The mean nearest-neighbour distance and minimum direct gap of 18 crystals of four elements are listed in the table below. All values were calculated with r2SCAN in VASP.

\begin{tabular}{lrrr}
\hline
crystal & structure & mean nearest-neighbour distance (Å) & minimum direct gap (eV) \\
\hline
Cs2KScI6 & Fm-3m & 3.232 & 2.7 \\
MgHgTeSe & Pmm2 & 2.672 & 0.8 \\
MgAg2SiTe4 & I-4 & 2.635 & 1.3 \\
Al2CuAgTe4 & P1 & 2.592 & 0.4 \\
Y4AsClO4 & P2/m & 2.379 & 1.6 \\
ZrSnPb2O6 & Pm & 2.105 & 3.1 \\
YSc2InO6 & R3 & 2.094 & 4.3 \\
BaSrTi2O6 & Imm2 & 2.080 & 2.4 \\
HfCd4SiO8 & P2/m & 2.037 & 1.8 \\
LiLaTa2O7 & I-4m2 & 2.017 & 3.0 \\
HfGeSn2O8 & Cmm2 & 1.970 & 2.6 \\
NaMgGaO3 & C2/c & 1.932 & 3.0 \\
YScBN3 & Imm2 & 1.931 & 1.1 \\
La2Ag2Si3O10 & I4/mmm & 1.910 & 1.9 \\
AlAgW2O8 & P2/c & 1.870 & 2.5 \\
Li2La2Si3O10 & I4/mmm & 1.834 & 4.3 \\
AgSnBO4 & I-4 & 1.670 & 1.5 \\
Cd2HgC3N6 & C2/m & 1.522 & 1.8 \\
\hline
\end{tabular}

Values of the mean nearest-neighbour distance range from 1.522 Å for Cd2HgC3N6 to 3.232 Å for Cs2KScI6. Within this set, the mean nearest-neighbour distance cannot be inferred from the minimum direct gap, as no clear trend connects the two.